**Computed elastic constant C13, mean nearest-neighbour distance and formation energy of crystals of space group R3c**

For 18 crystals of space group R3c, the elastic constant C13, mean nearest-neighbour distance and formation energy given below were calculated with MACE-MPA-0 using MACE 0.3.16.

```
crystal   C13 (GPa)  mean nearest-neighbour distance (Å)  formation energy (eV/atom)
ScAlO3        91.52                                 1.93                      -3.390
LuGaO3        89.07                                 2.00                      -2.875
DyGaO3        74.19                                 2.02                      -2.835
NaNbO3        55.17                                 2.02                      -2.586
AlGaO3       119.45                                 1.90                      -2.576
ZrCdO3       115.90                                 2.12                      -2.551
AlInO3        84.71                                 1.95                      -2.391
ZnSiO3       106.78                                 1.84                      -2.149
TiIrO3       239.36                                 2.03                      -1.868
CuSiO3       117.97                                 1.84                      -1.712
LiTaS3        27.90                                 2.37                      -0.931
AlInS3        47.99                                 2.43                      -0.736
AlInSe3       37.50                                 2.60                      -0.586
TaAgS3        57.26                                 2.39                      -0.520
AlBiSe3       27.96                                 2.65                      -0.499
ScInC3N6      64.93                                 1.41                      -0.431
GaInSe3       13.41                                 2.52                      -0.416
ZnSiSe3       -1.67                                 2.40                      -0.240
```

In most pairs of crystals, the one whose mean nearest-neighbour distance is larger has the lower elastic constant C13. Take TiIrO3 and ScInC3N6. The mean nearest-neighbour distance of TiIrO3 is larger, 2.03 Å against 1.41 Å, but its elastic constant C13, 239.36 GPa, is higher than that of ScInC3N6, 64.93 GPa.